Calculated volume per atom and density of crystals of three elements

Calculations with r2SCAN in GPAW gave the volume per atom and density shown here for 7 crystals of three elements. The mean atomic mass derives from the composition alone and was not part of the calculations.

```
crystal,structure,volume per atom (Å³),density (g/cm³),mean atomic mass (u)
HgCdTe2,P-4m2,35.3,6.7,142.05
NiPdSi,half-Heusler,14.3,7.5,64.40
CdB2H8,P4_2nm,9.4,2.3,12.92
ScAlAu,P6_3mc,18.5,8.1,89.64
Cu3AgBr4,Pm-3m,20.8,6.2,77.27
TiMo2B6,R-3m,8.7,6.5,33.85
Ga3AlN4,Pm-3m,9.2,6.6,36.52
```

The largest volume per atom in the table belongs to HgCdTe2 (35.3 Å³), the smallest volume per atom to TiMo2B6 (8.7 Å³). A larger volume per atom mostly goes with a higher mean atomic mass in this set. Against the trend, CdB2H8, although its volume per atom (9.4 Å³) is larger than that of TiMo2B6 (8.7 Å³), has a mean atomic mass of 12.92 u, which is lower than the 33.85 u of TiMo2B6.